### Table of ionisation energy and mean nearest-neighbour distance for films that contain oxygen

The table lists the ionisation energy and mean nearest-neighbour distance of 11 films that contain oxygen, as calculated with PBE in the unnamed plane-wave code.

\begin{tabular}{lrrrr}
\hline
crystal & crystal structure & film & ionisation energy (eV) & mean nearest-neighbour distance (Å) \\
\hline
MgWO4(010) & P2/c & 5.8 Å & 7.14 & 1.852 \\
ScAl2InO6(001) & P2\_1/c & 5.1 Å & 6.48 & 1.863 \\
LiTaO3(11-20) & R3c & 10.4 Å & 6.65 & 1.901 \\
Li2PdO2(010) & Immm & 3.8 Å & 3.81 & 1.936 \\
MgZn2O3(010) & – & 15 Å, Zn at the surface & 6.09 & 1.959 \\
HfWO4(100) & P-1 & 10.0 Å & 3.51 & 2.015 \\
LaGaO3(11-20) & R-3c & 5.6 Å & 5.78 & 2.020 \\
In2O3(100) & C2/m & 12.9 Å & 6.49 & 2.090 \\
Ba2MnO3(001) & C2/c & 6.3 Å & 2.09 & 2.157 \\
Ba2YNbO6(110) & Fm-3m & 9.0 Å & 5.31 & 2.164 \\
Cs2O(11-20) & R-3m & 10.7 Å & 2.11 & 2.705 \\
\hline
\end{tabular}

The mean nearest-neighbour distance is largest for Cs2O(11-20) and smallest for MgWO4(010), with values of 2.705 Å and 1.852 Å respectively. Crystals with a higher ionisation energy mostly have a smaller mean nearest-neighbour distance. One exception is given by In2O3(100) and Li2PdO2(010), with values of ionisation energy of 6.49 eV and 3.81 eV and values of mean nearest-neighbour distance of 2.090 Å and 1.936 Å. Here the crystal with the higher ionisation energy, In2O3(100), has the larger mean nearest-neighbour distance. A similar ionisation energy, 2.09 eV for Ba2MnO3(001) and 2.11 eV for Cs2O(11-20), is accompanied by a clearly different mean nearest-neighbour distance: 2.157 Å and 2.705 Å respectively.